A data brief on crystals that contain lithium: elastic constant C12 and formation energy

Listed here are 18 crystals that contain lithium together with their elastic constant C12 and formation energy. The values come from PBE calculations run in the unnamed plane-wave code.

```
crystal         structure  C12 (GPa)  formation energy (eV/atom)
LiNbO3                R3c         58                       -2.57
Li2TaPO6              R-3         56                       -2.29
Li2NbSbO6             R-3         53                       -2.08
Li2TaAsO6             R-3         53                       -2.06
NaLi3Nb2Sb2O12         R3         49                       -2.05
Li2F            CdI2 type         22                       -1.87
Li2NbBiO6             R-3         53                       -1.86
LiSn2BiO6          P4/mmm         72                       -1.34
Li3SI                  R3         13                       -1.28
Li6WSnS8            P-42m          2                       -0.89
Li2PtSb             F-43m         73                       -0.67
LiY2Si2            P4/mbm         40                       -0.67
Li2GaPt             F-43m         74                       -0.66
Li2InPt             F-43m         68                       -0.57
Li3TlTe3            Pm-3m         14                       -0.50
Na4LiH5            I4/mmm          6                       -0.21
LiInC12            P6/mmm         91                       -0.04
LiMgC12            P6/mmm        142                        0.01
```

Knowing the formation energy of a crystal here says little about its elastic constant C12.